### Density and mean nearest-neighbour distance calculated for crystals of space group I4_1/amd

The following table contains density and mean nearest-neighbour distance for 18 crystals of space group I4_1/amd. The values were calculated with UPET at the PET-MAD-S 1.6 level. Unlike the other values, the mean atomic mass follows from the chemical formula.

```
crystal  density (g/cm³)  mean nearest-neighbour distance (Å)  mean atomic mass (u)
SnSiO4              5.50                               1.7030                    35
V2H                 5.97                               1.7775                    34
BiVO4               6.29                               1.8251                    54
WPbO4               7.28                               1.9082                    76
Ti2N                4.84                               2.0358                    37
TiNbN2              6.90                               2.1224                    42
Cu2S                5.85                               2.2378                    53
YInN2               7.06                               2.3054                    58
SiGe2               4.39                               2.4039                    58
HfTiSe4             5.78                               2.4128                    90
LaSi2               5.02                               2.6202                    65
InAgSe2             6.98                               2.7125                    95
BaGe2               5.59                               2.7691                    94
LiAg                5.77                               2.7786                    57
NbIn                8.76                               2.9292                   104
Bi2Se               8.56                               2.9527                   166
Sn                  7.15                               3.0454                   119
Sb                  7.02                               3.1172                   122
```

Where the mean nearest-neighbour distance is larger, the mean atomic mass is, as a rule, higher too. Against this trend, the mean atomic mass of LiAg (57 u) is lower than that of WPbO4 (76 u), even though the mean nearest-neighbour distance of LiAg (2.7786 Å) is larger than that of WPbO4 (1.9082 Å). The mean nearest-neighbour distance of NbIn (2.9292 Å) is nearly the same as that of Bi2Se (2.9527 Å), but the mean atomic mass differs clearly: 104 u against 166 u.